The change in volume per atom and distance to the site's neighbours of point defects in crystals that contain indium

What follows is a table of 19 point defects in crystals that contain indium. For each, the change in volume per atom and distance to the site's neighbours come from calculations with SevenNet-0+D3(BJ), carried out in SevenNet.

```json
[
  {"crystal": "In4TeSe2S", "crystal structure": "P3m1", "defect": "Al-doped, cell of 32 atoms", "change in volume (%)": -1.25, "mean distance to neighbours (Å)": 2.523},
  {"crystal": "GaInP2", "crystal structure": "Cm", "defect": "Ru-doped, cell of 32 atoms", "change in volume (%)": -0.78, "mean distance to neighbours (Å)": 2.258},
  {"crystal": "GaInSb2", "crystal structure": "P-4m2", "defect": "12.5% Cd", "change in volume (%)": -0.45, "mean distance to neighbours (Å)": 2.789},
  {"crystal": "Al2Ga3InN6", "crystal structure": "P-4m2", "defect": "Sc-doped, cell of 48 atoms", "change in volume (%)": -0.41, "mean distance to neighbours (Å)": 2.072},
  {"crystal": "In3SbAs2", "crystal structure": "I-4m2", "defect": "Sn-doped, cell of 30 atoms", "change in volume (%)": -0.09, "mean distance to neighbours (Å)": 2.752},
  {"crystal": "GaInS2", "crystal structure": "R3m", "defect": "Hg-doped, cell of 28 atoms", "change in volume (%)": 0.03, "mean distance to neighbours (Å)": 2.579},
  {"crystal": "In4Te2SeS", "crystal structure": "P3m1", "defect": "Br-doped, cell of 32 atoms", "change in volume (%)": 0.13, "mean distance to neighbours (Å)": 2.895},
  {"crystal": "InGaZnO4", "crystal structure": "R3m", "defect": "N-doped, cell of 28 atoms", "change in volume (%)": 0.45, "mean distance to neighbours (Å)": 2.115},
  {"crystal": "Al2GaInP4", "crystal structure": "R3m", "defect": "Se-doped, cell of 32 atoms", "change in volume (%)": 0.63, "mean distance to neighbours (Å)": 2.503},
  {"crystal": "Ga7InP8", "crystal structure": "I-4m2", "defect": "As-doped, cell of 32 atoms", "change in volume (%)": 0.70, "mean distance to neighbours (Å)": 2.449},
  {"crystal": "ScIn3O6", "crystal structure": "R3", "defect": "8.33% Cd", "change in volume (%)": 0.86, "mean distance to neighbours (Å)": 2.318},
  {"crystal": "Ga2In2SeS3", "crystal structure": "P3m1", "defect": "Br-doped, cell of 32 atoms", "change in volume (%)": 0.91, "mean distance to neighbours (Å)": 2.775},
  {"crystal": "InCuO2", "crystal structure": "R-3m", "defect": "F-doped, cell of 28 atoms", "change in volume (%)": 1.03, "mean distance to neighbours (Å)": 1.884},
  {"crystal": "ScAl2InO6", "crystal structure": "P-3m1", "defect": "Ge-doped, cell of 30 atoms", "change in volume (%)": 1.58, "mean distance to neighbours (Å)": 1.893},
  {"crystal": "GaInTeSe", "crystal structure": "R3m", "defect": "Bi-doped, +1% biaxial strain in the (0001) plane, cell of 28 atoms", "change in volume (%)": 1.69, "mean distance to neighbours (Å)": 2.771},
  {"crystal": "GaIn2Sb3", "crystal structure": "Imm2", "defect": "Sn-doped, cell of 30 atoms", "change in volume (%)": 1.75, "mean distance to neighbours (Å)": 2.877},
  {"crystal": "GaIn3Se3S", "crystal structure": "P3m1", "defect": "Te-doped, cell of 32 atoms", "change in volume (%)": 2.09, "mean distance to neighbours (Å)": 2.806},
  {"crystal": "Al3Ga2InN6", "crystal structure": "P3m1", "defect": "Pb-doped, cell of 36 atoms", "change in volume (%)": 3.25, "mean distance to neighbours (Å)": 2.232},
  {"crystal": "ScAl2In2N5", "crystal structure": "R3m", "defect": "16.7% Cd", "change in volume (%)": 3.33, "mean distance to neighbours (Å)": 2.268}
]
```

No crystal here exceeds ScAl2In2N5 with 16.7% Cd in change in volume per atom, which reaches 3.33 %, and none falls below Al-doped In4TeSe2S, at -1.25 %. Among these crystals, no consistent link between the distance to the site's neighbours and the change in volume per atom stands out. Ru-doped GaInP2 and ScAl2In2N5 with 16.7% Cd are a near match in distance to the site's neighbours (2.258 Å and 2.268 Å) but not in change in volume per atom, which is -0.78 % for Ru-doped GaInP2 and 3.33 % for ScAl2In2N5 with 16.7% Cd.